# Films with (11-20) faces: ionisation energy and electron affinity

Shown below are 6 films with (11-20) faces with their ionisation energy and electron affinity. All values were calculated with optB88-vdW using SIESTA 5.4.2. The crystal structures had been relaxed with r2SCAN before these calculations.

```
crystal            crystal structure   film  ionisation energy (eV)  electron affinity (eV)
CaCuP(11-20)                P6_3/mmc  6.0 Å                    4.03                   3.510
RbPb2AsBr2(11-20)              P-6m2  4.3 Å                    4.20                   2.897
Ge3Sn2C(11-20)                  P3m1  3.9 Å                    4.52                   4.133
WMoSi2C4(11-20)                 P3m1  7.7 Å                    4.84                   4.714
GaAlP2(11-20)                   P3m1  7.7 Å                    5.74                   3.919
Mg2Zn2SeS3(11-20)               P3m1  5.9 Å                    6.08                   3.221
```

Of the crystals in the table, Mg2Zn2SeS3(11-20) has the highest ionisation energy at 6.08 eV, and CaCuP(11-20) has the lowest, at 4.03 eV. There is no obvious connection here between the ionisation energy and the electron affinity.